Here are 7 crystals that contain iodine with their density, mean nearest-neighbour distance and band gap. The values come from PBE+D3 calculations run in CP2K 2026.2. No calculation is behind the mean atomic mass. It is read off the formula.

```
crystal	structure	mean atomic mass (u)	density (g/cm³)	mean nearest-neighbour distance (Å)	band gap (eV)
AgIO4	I-42m	49.79	4.96	1.959	0.0
Cu2IN	C2	67.00	5.54	2.055	0.0
Sr2CuI2O2	I4/mmm	74.94	5.28	2.583	0.0
Bi2TeI	R-3m	168.12	7.26	3.121	0.0
CsPbI2Br	P4/mmm	134.76	4.67	3.332	1.2
Cs2NaBiI6	I4/mmm	125.92	4.40	3.339	1.9
Cs2BaPbI6	P4/mmm	137.18	4.12	3.475	1.7
```

The highest density belongs to Bi2TeI (7.26 g/cm³), the lowest to Cs2BaPbI6 (4.12 g/cm³). Band gap and density tend to move in opposite directions here. The crystals with a larger band gap mostly show a lower density. This does not hold for Cs2NaBiI6 and Cs2BaPbI6, though: the band gap of Cs2NaBiI6 is larger (1.9 eV compared with 1.7 eV), yet its density is higher than that of Cs2BaPbI6 (4.40 g/cm³ compared with 4.12 g/cm³). Averaged over the 3 crystals that contain caesium, the density is 4.40 g/cm³. For the rest it is 5.76 g/cm³.